# Survey of crystals of three elements with respect to formation energy, elastic constant C44, elastic constant C33 and elastic constant C11

For 16 crystals of three elements, the formation energy, elastic constant C44, elastic constant C33 and elastic constant C11 were calculated with PET-MAD-S 1.6 using UPET. The results are collected in the following table.

```
crystal             formation energy (eV/atom)  C44 (GPa)  C33 (GPa)  C11 (GPa)
K2Na3I5 (I4/mmm)                        -1.680       6.28      36.54         25
Cd5Te4Se (I-4)                          -0.613      18.77      48.45         54
HfZnF6 (R-3)                            -3.526      30.60      70.15         37
AlIn4Sb5 (R3m)                          -0.234      19.97      85.20         79
Ag2AuSb (P-3m1)                          0.160       8.06     118.46         95
LaYSb2 (P4/mmm)                         -1.426      20.34     132.66         96
LaPt2Sn (P4/mmm)                        -0.758       5.32     137.52        127
AlInS3 (R32)                            -0.972      36.76     145.97        153
Ti3Zn2W (P4/mmm)                        -0.170      66.67     154.27        171
LiCdCu2 (P6_3/mmc)                      -0.013      20.74     175.85         82
InPt6P (P4/mmm)                         -0.182      50.55     251.72        214
TiAl2Rh (P3m1)                          -0.423      55.86     277.13        187
Ti5C2N3 (R-3m)                          -1.656     192.04     451.94        481
Si4GeC5 (P3m1)                          -0.192     146.80     504.56        456
W2Mo3N5 (P-6m2)                         -0.347      70.10     567.74        469
Ta2NbN3 (P-62c)                         -1.297     180.99     602.59        475
```

In this table, the formation energy shows no clear dependence on the elastic constant C33. At the two ends of the range in formation energy are HfZnF6, with -3.526 eV/atom, and Ag2AuSb, with 0.160 eV/atom.